Tantalum-doped crystals that contain silicon: density of states near the Fermi level and substitution energy

In this exercise we examine 14 tantalum-doped crystals that contain silicon. The table reports their density of states near the Fermi level and substitution energy, each calculated with r2SCAN as implemented in VASP.

| crystal | crystal structure | defect | DOS within 0.4 eV of the Fermi level (states/eV per atom) | substitution energy (eV) |
|---|---|---|---|---|
| MoSi2 | I4/mmm | Ta-doped, cell of 27 atoms | 0.17 | 0.488 |
| NbSiC2 | P3m1 | Ta-doped, cell of 32 atoms | 0.24 | -0.134 |
| TiSi2 | Cmcm | Ta-doped, cell of 30 atoms | 0.28 | 0.741 |
| NbPt2Si3 | Pmc2_1 | Ta-doped, cell of 24 atoms | 0.29 | 0.295 |
| NbSi2 | P6_422 | Ta-doped, cell of 27 atoms | 0.30 | 0.247 |
| ZrHfTi2Si8 | Cm | Ta-doped, cell of 24 atoms | 0.30 | 0.811 |
| ZrTiSi4 | F222 | Ta-doped, cell of 36 atoms | 0.32 | -0.019 |
| BaSi2 | CdI2 type | Ta-doped, cell of 27 atoms | 0.40 | 3.192 |
| YIr2Si2 | P4/nmm | Ta-doped, cell of 30 atoms | 0.40 | 3.138 |
| TiWSiGe | Pmm2 | Ta-doped, cell of 32 atoms | 0.42 | -0.578 |
| ZrWMo2Si4 | Pmm2 | Ta-doped, cell of 32 atoms | 0.46 | -0.540 |
| Zr5Si3 | P6_3/mcm | Ta-doped, cell of 32 atoms | 0.48 | 0.344 |
| TiSi | Cmmm | Ta-doped, cell of 32 atoms | 0.55 | 0.621 |
| TiVSiGe | Pmm2 | Ta-doped, cell of 32 atoms | 0.59 | 0.608 |

The substitution energy ranges from -0.578 eV for Ta-doped TiWSiGe to 3.192 eV for Ta-doped BaSi2. No clear tendency links the density of states near the Fermi level with the substitution energy in this set of crystals.

We treat the defects as neutral and give their energies for the exchange of atoms with the pure elements.